Calculated volume per atom and density of crystals that contain tungsten

Calculations with PBE in SIESTA were carried out for 9 crystals that contain tungsten. The table gives the resulting volume per atom and density. The column for mean atomic mass requires no calculation of the kind described above. It is determined by the formula.

| crystal | structure | mean atomic mass (u) | volume per atom (Å³) | density (g/cm³) |
|---|---|---|---|---|
| NbW6 | I4/mmm | 170.85 | 16.5 | 17.2 |
| WMo | Cmm2 | 139.90 | 16.0 | 14.5 |
| W2N | CdI2 type | 127.23 | 12.4 | 17.0 |
| VW3 | Fm-3m | 150.62 | 15.5 | 16.1 |
| LaWSb3 | Pbcm | 137.61 | 26.6 | 8.6 |
| WSeO2 | P4/mmm | 73.70 | 18.4 | 6.7 |
| LiAlW2O8 | P2 | 44.13 | 10.6 | 6.9 |
| VWO5 | Pmma | 44.97 | 11.3 | 6.6 |
| NbRuW2O8 | Cmmm | 57.47 | 11.4 | 8.4 |

NbW6 shows the highest density, 17.2 g/cm³, whereas VWO5 shows the lowest, 6.6 g/cm³. On the whole, the mean atomic mass is higher where the density is higher, though the tendency is not strict. The tendency does not hold for W2N and WMo. Although the density of W2N is higher (17.0 g/cm³, compared with 14.5 g/cm³), its mean atomic mass of 127.23 u is lower than the 139.90 u of WMo. Density follows from the mean atomic mass and the volume per atom. For WMo the larger volume per atom, 16.0 Å³ against 12.4 Å³ for W2N, more than compensates for its heavier atoms, so WMo is the less dense. The mean density is 7.2 g/cm³ among the 4 crystals that contain oxygen and 14.7 g/cm³ among those that do not.